Worked example: effective electron mass, effective hole mass and formation energy of crystals that contain indium

For this exercise we calculated the effective electron mass, effective hole mass and formation energy of 11 crystals that contain indium with PBEsol, using GPAW, and collected the results in the table.

```
crystal	structure	electron mass (mₑ)	hole mass (mₑ)	formation energy (eV/atom)
InAg7S4	C2/m	0.178	0.638	-0.01
Al2GaInSb4	P1	0.040	0.090	-0.11
Al3InSb2As2	Pm	0.117	0.172	-0.22
AlIn2N3	P3m1	0.074	0.224	-0.39
LiInTe2	I4/mcm	0.204	0.414	-0.48
In2CdSe4	I-4	0.098	0.216	-0.54
CaGaInTe4	I-4	0.218	0.489	-0.60
ScInN2	P-4m2	0.269	1.113	-0.84
Li2AlInS4	I-4	0.355	0.706	-1.12
Cs2LiInCl4	P4mm	0.566	2.871	-1.66
In2SiGeO7	Cm	0.296	1.917	-1.97
```

Compare the effective electron mass with the formation energy: where the first is larger, the second is usually lower. InAg7S4 and AlIn2N3 go against this. The effective electron mass is larger for InAg7S4 (0.178 mₑ) than for AlIn2N3 (0.074 mₑ), whereas the formation energy of InAg7S4, -0.01 eV/atom, is higher than that of AlIn2N3, -0.39 eV/atom. The formation energy is highest for InAg7S4, at -0.01 eV/atom, and lowest for In2SiGeO7, at -1.97 eV/atom.